## Calculated surface energy and mean nearest-neighbour distance for films with (11-20) faces that contain sulfur

Let's start with the table. It has 11 films with (11-20) faces that contain sulfur, and the surface energy and mean nearest-neighbour distance for each come from calculations with PET-OMat-S in UPET 0.3.1.

```
crystal           crystal structure   film  surface energy (J/m²)  mean nearest-neighbour distance (Å)
Pb2SeS(11-20)                  R-3m  6.5 Å                  0.522                               2.8309
NaBiSeS(11-20)                  R3m  4.1 Å                  0.220                               2.6294
Cd2SeS(11-20)                  R-3m  7.8 Å                  0.418                               2.5974
CdS(11-20)                 wurtzite  6.2 Å                  0.341                               2.5077
PtTeS(11-20)                   P3m1  9.6 Å                  0.836                               2.4450
Mg2SeS(11-20)                  P3m1  6.2 Å                  0.475                               2.4409
LiNbS2(11-20)              P6_3/mmc  8.4 Å                  1.330                               2.4394
CdZnS2(11-20)                   R3m  7.9 Å                  0.316                               2.3618
ZnS(11-20)                      R3m  7.7 Å                  0.377                               2.2920
Zn2BeSeS2(11-20)               P3m1  3.7 Å                  0.208                               2.1737
ZnBeS2(11-20)                   R3m  9.0 Å                  0.384                               2.1333
```

Among these crystals, LiNbS2(11-20) has the highest surface energy, 1.330 J/m², while Zn2BeSeS2(11-20) has the lowest, 0.208 J/m². If you try to match surface energy against mean nearest-neighbour distance, nothing systematic comes out here.